Volume per atom and elastic constant C11 across a set of crystals of two elements

We calculated the volume per atom and elastic constant C11 of 13 crystals of two elements with SevenNet-0, using SevenNet. The results are shown in the table below.

```
crystal             volume per atom (Å³)  C11 (GPa)
TaB2 (P6_3/mmc)                      9.9     478.28
Co5Cu (P-6m2)                       11.0     307.07
V2Co (I4/mcm)                       12.7     231.03
Al2Co (P-3m1)                       13.7     213.38
Mn5Al2 (R-3m)                       11.9     194.17
Nb2Mn (P-3m1)                       16.2     173.61
FePd (CsCl type)                    14.2     126.62
SnTe (rock salt)                    32.9     116.20
Al8Co (I4/mmm)                      15.4      81.34
Sn3Sb (I-42d)                       29.0      57.95
KSn2 (cubic Laves)                  32.7      40.50
In3Co (P6_3/mmc)                    24.2      38.44
K2O (P-3)                           22.5      38.10
```

Of all the crystals in the table, SnTe has the largest volume per atom, at 32.9 Å³, and TaB2 has the smallest volume per atom, at 9.9 Å³. As a rule, crystals with a higher elastic constant C11 have a smaller volume per atom, though the rule does not hold in every case.

We can see an exception when we compare SnTe with K2O. SnTe has the higher elastic constant C11 (116.20 GPa against 38.10 GPa), and yet its volume per atom of 32.9 Å³ is larger than the 22.5 Å³ of K2O. On average, the volume per atom is 31.5 Å³ for the 3 crystals that contain tin and 15.2 Å³ for all the others.